# Change in volume per atom and distance to the site's neighbours for a set of carbon-doped crystals

For 16 carbon-doped crystals, the change in volume per atom and distance to the site's neighbours were calculated with PBEsol in VASP 6.6.1, and the results are collected in the table.

\begin{tabular}{lrrrr}
\hline
crystal & crystal structure & defect & change in volume (\%) & mean distance to neighbours (Å) \\
\hline
SrN2 & I4/mmm & C-doped, cell of 24 atoms & 1.3 & 1.2138 \\
BN & wurtzite & C-doped, cell of 48 atoms & 0.6 & 1.5766 \\
Si3N4 & I-43d & C-doped, cell of 28 atoms & 1.2 & 1.8226 \\
AlN & wurtzite & C-doped, cell of 36 atoms & 1.0 & 1.9564 \\
Al3Ga2InN6 & P3m1 & C-doped, cell of 36 atoms & 0.4 & 1.9639 \\
Ga2AsN & P-4m2 & C-doped, cell of 32 atoms & 0.1 & 2.0255 \\
Ti3Nb2N5 & C2/m & C-doped, cell of 30 atoms & 0.4 & 2.1220 \\
ZrTi4N5 & I4/m & C-doped, cell of 30 atoms & 0.4 & 2.1292 \\
HfN & zinc blende & C-doped, cell of 32 atoms & 0.3 & 2.1336 \\
HfTiN2 & P4/mmm & C-doped, cell of 32 atoms & 0.4 & 2.1609 \\
In3P2N & Pm & C-doped, cell of 24 atoms & 0.3 & 2.1955 \\
ZrHf3N4 & P4/mmm & C-doped, cell of 32 atoms & 0.5 & 2.2425 \\
YSc2AlN4 & Cm & C-doped, cell of 32 atoms & 0.7 & 2.2572 \\
Zr3HfN4 & Pm-3m & C-doped, cell of 32 atoms & 0.5 & 2.2629 \\
YSc7N8 & P2/m & C-doped, cell of 32 atoms & 0.8 & 2.2698 \\
YSc2InN4 & P4/mmm & C-doped, cell of 32 atoms & 0.6 & 2.3178 \\
\hline
\end{tabular}

Knowing the change in volume per atom of a crystal in this table says little about its distance to the site's neighbours.